I ran PW91 calculations in SIESTA on 10 films that contain germanium to get their minimum direct gap and ionisation energy. The table gives the results. The geometries come from an earlier relaxation with PBEsol.

| crystal | crystal structure | film | minimum direct gap (eV) | ionisation energy (eV) |
|---|---|---|---|---|
| MgGeO3(001) | C2/c | 7.6 Å | 1.9 | 6.4 |
| SiGeO4(001) | P2_1/c | 9.4 Å | 2.4 | 7.1 |
| MgGeN2(100) | Pna2_1 | 8.3 Å | 1.4 | 4.6 |
| CdGeN2(11-20) | P3m1 | 4.9 Å | 0.3 | 5.2 |
| CdGeAs2(110) | I-42d | 12.6 Å | 0.8 | 4.9 |
| Si3GeSn2(100) | I-4m2 | 6.2 Å, H-capped | 1.1 | 4.6 |
| Cu2GeS3(010) | Cc | 11.1 Å | 0.6 | 5.1 |
| Ge3N4(0001) | P6_3/m | 6.2 Å | 1.1 | 6.1 |
| SiGe(100) | I-4m2 | 7.8 Å, H-capped | 1.2 | 4.6 |
| Ca2Ge2Te3Se3(010) | Cm | 7.2 Å | 0.5 | 4.8 |

Knowing the minimum direct gap of a crystal in this table tells me little about its ionisation energy. Mean minimum direct gap: 1.6 eV over the 3 crystals that contain silicon, 0.9 eV over the rest. Of all entries, SiGeO4(001) comes out with the largest minimum direct gap (2.4 eV), while CdGeN2(11-20) has the smallest (0.3 eV).